### Elastic constant C33 and band gap in a set of crystals of three elements

I used GPAW 26.7.0 with PBEsol+D3 to calculate the elastic constant C33 and band gap of 7 crystals of three elements, and the table lists the results.

\begin{tabular}{lrrr}
\hline
crystal & structure & C33 (GPa) & band gap (eV) \\
\hline
Ga3AsP2 & P3m1 & 167 & 1.2 \\
Zn3Te2Se & I-4m2 & 78 & 1.1 \\
Al3AsP2 & P3m1 & 160 & 1.2 \\
GeSeS & P3m1 & 31 & 0.0 \\
Al3Sb2As & P3m1 & 118 & 0.5 \\
In2BiAs & P-4m2 & 64 & 0.0 \\
Cd3Te2Se & I-4m2 & 58 & 0.6 \\
\hline
\end{tabular}

A higher elastic constant C33 usually goes together with a larger band gap in this table. Al3Sb2As does not fit this tendency: its elastic constant C33 is higher than that of Zn3Te2Se (118 GPa against 78 GPa), yet its band gap is smaller (0.5 eV against 1.1 eV). The elastic constant C33 is highest for Ga3AsP2 and lowest for GeSeS, with values of 167 GPa and 31 GPa. The mean elastic constant C33 is 56 GPa for the 3 crystals that contain selenium and 127 GPa for the others. As is usual for PBEsol+D3, the calculated band gaps are likely somewhat smaller than measured ones.